# Calculated bulk modulus and Debye temperature of crystals of four elements

The table lists the bulk modulus and Debye temperature of 17 crystals of four elements, calculated with PBEsol in VASP.

```
crystal             bulk modulus (GPa)  elastic Debye temperature (K)
Ba2YTaO6 (Fm-3m)                 150.4                         468.17
CdSnTeSe (Pmm2)                   36.9                         192.08
InSiCN (P3m1)                    172.2                         599.32
AlIn2P2N (P3m1)                   86.2                         347.56
Sr2ZrPdO6 (Fm-3m)                172.8                         550.63
BeFeCoSi (F-43m)                 250.2                         743.70
TiSiN2O (Cc)                     107.6                         545.98
Ba2TaGaO6 (Fm-3m)                169.3                         476.68
Zr2NbCN2 (I4mm)                  274.0                         696.35
CsKBi2O6 (Fm-3m)                  97.1                         405.91
BaSbPO2 (P4/mmm)                  92.5                         380.50
HfTaWC3 (I4mm)                   328.3                         558.69
YSc2Al3N6 (C2/m)                 209.6                         843.93
Zn2Cd3TeS4 (I-4m2)                62.0                         225.19
Ga4Sb2AsP (I-42m)                 61.4                         300.22
Ba2RuSnO6 (Fm-3m)                162.6                         501.54
LuNbSi2O8 (I-4m2)                219.1                         633.85
```

Ordered by Debye temperature, the crystals fall roughly into the same order of bulk modulus. YSc2Al3N6 is an exception: its Debye temperature is higher than that of HfTaWC3 (843.93 K against 558.69 K), yet its bulk modulus is lower (209.6 GPa against 328.3 GPa).

The Debye temperature ranges from 192.08 K for CdSnTeSe to 843.93 K for YSc2Al3N6. With a Debye temperature of 550.63 K, Sr2ZrPdO6 nearly matches HfTaWC3 at 558.69 K, yet the bulk modulus differs markedly, 172.8 GPa against 328.3 GPa. Crystals that contain phosphorus, 3 in number, average 342.76 K in Debye temperature, while the remainder average 531.57 K.

Some of the crystals considered exist only on paper, and calculations of this kind cannot show whether all of them can be made.